# A table of defect formation energy and maximum shift of a host atom for point defects in crystals that contain magnesium

The table below lists the defect formation energy and maximum shift of a host atom of 9 point defects in crystals that contain magnesium. All values were calculated with SevenNet-0 in SevenNet.

```
crystal,crystal structure,defect,defect formation energy (eV),max. shift of a host atom (Å)
Mg2SeS,R3m,"O interstitial, cell of 33 atoms",-0.534,0.589
Mg5Zn2O7,C2/m,"H interstitial, cell of 43 atoms",2.448,0.310
MgTe,wurtzite,"Te interstitial, cell of 37 atoms",3.275,1.474
MgZnSiO4,Imma,"O vacancy (next to 1 Mg, 1 Si and 2 Zn), cell of 27 atoms",5.472,0.308
Mg5ZnS6,Cmmm,"S vacancy (site 2 of 4), cell of 23 atoms",2.780,1.288
MgZnO2,P3m1,"O vacancy (site 2 of 6), cell of 35 atoms",6.620,0.043
MgAl2O4,Imma,"Mg vacancy, cell of 27 atoms",8.265,0.088
MgSiN2,Pna2_1,"Mg interstitial, cell of 33 atoms",4.922,1.581
Mg4ZnO5,R-3m,"Zn-on-Mg antisite (site 2 of 2), cell of 40 atoms",2.709,0.030
```

The maximum shift of a host atom ranges from 0.030 Å for the Zn-on-Mg antisite in Mg4ZnO5 to 1.581 Å for the Mg interstitial in MgSiN2. We find no clear connection between defect formation energy and maximum shift of a host atom among these crystals. It is useful to divide the table into two groups. For the 5 crystals that contain oxygen, the mean maximum shift of a host atom is 0.156 Å. For the other crystals it is 1.233 Å. Each defect is neutral, and its energy is taken relative to the pure elements, with which atoms are exchanged.